Calculated Fermi velocity and density of states near the Fermi level of 10 crystals of space group R3m. Method LDA, program VASP. Prior structure relaxation: PBEsol. Mean atomic mass: from the formula, not from the calculations.

```json
[
  {"crystal": "AlBiSbAs", "mean Fermi velocity (×10⁵ m/s)": 9.64, "DOS within 0.2 eV of the Fermi level (states/eV per atom)": 0.52, "mean atomic mass (u)": 108.16},
  {"crystal": "CrCdTe2", "mean Fermi velocity (×10⁵ m/s)": 3.51, "DOS within 0.2 eV of the Fermi level (states/eV per atom)": 0.50, "mean atomic mass (u)": 104.90},
  {"crystal": "MnHgSeS", "mean Fermi velocity (×10⁵ m/s)": 2.75, "DOS within 0.2 eV of the Fermi level (states/eV per atom)": 0.54, "mean atomic mass (u)": 91.64},
  {"crystal": "InAgSeS", "mean Fermi velocity (×10⁵ m/s)": 4.14, "DOS within 0.2 eV of the Fermi level (states/eV per atom)": 0.28, "mean atomic mass (u)": 83.43},
  {"crystal": "ZnSnTeC", "mean Fermi velocity (×10⁵ m/s)": 5.08, "DOS within 0.2 eV of the Fermi level (states/eV per atom)": 0.31, "mean atomic mass (u)": 80.93},
  {"crystal": "SiGePbC", "mean Fermi velocity (×10⁵ m/s)": 9.13, "DOS within 0.2 eV of the Fermi level (states/eV per atom)": 0.37, "mean atomic mass (u)": 79.98},
  {"crystal": "HfTiC", "mean Fermi velocity (×10⁵ m/s)": 3.25, "DOS within 0.2 eV of the Fermi level (states/eV per atom)": 0.57, "mean atomic mass (u)": 79.46},
  {"crystal": "HfTiCN", "mean Fermi velocity (×10⁵ m/s)": 6.62, "DOS within 0.2 eV of the Fermi level (states/eV per atom)": 0.30, "mean atomic mass (u)": 63.09},
  {"crystal": "MnZnSeS", "mean Fermi velocity (×10⁵ m/s)": 2.96, "DOS within 0.2 eV of the Fermi level (states/eV per atom)": 0.60, "mean atomic mass (u)": 57.84},
  {"crystal": "ZrVSiC", "mean Fermi velocity (×10⁵ m/s)": 2.67, "DOS within 0.2 eV of the Fermi level (states/eV per atom)": 0.77, "mean atomic mass (u)": 45.57}
]
```

The highest Fermi velocity belongs to AlBiSbAs at 9.64 ×10⁵ m/s, the lowest Fermi velocity to ZrVSiC at 2.67 ×10⁵ m/s. On the whole, the higher the Fermi velocity, the lower the density of states near the Fermi level. For AlBiSbAs the Fermi velocity is higher than for InAgSeS (9.64 ×10⁵ m/s, 4.14 ×10⁵ m/s), but the density of states near the Fermi level is higher (0.52 states/eV per atom, 0.28 states/eV per atom). Averaged over the 3 crystals that contain selenium, Fermi velocity is 3.28 ×10⁵ m/s. The remaining crystals average 5.70 ×10⁵ m/s.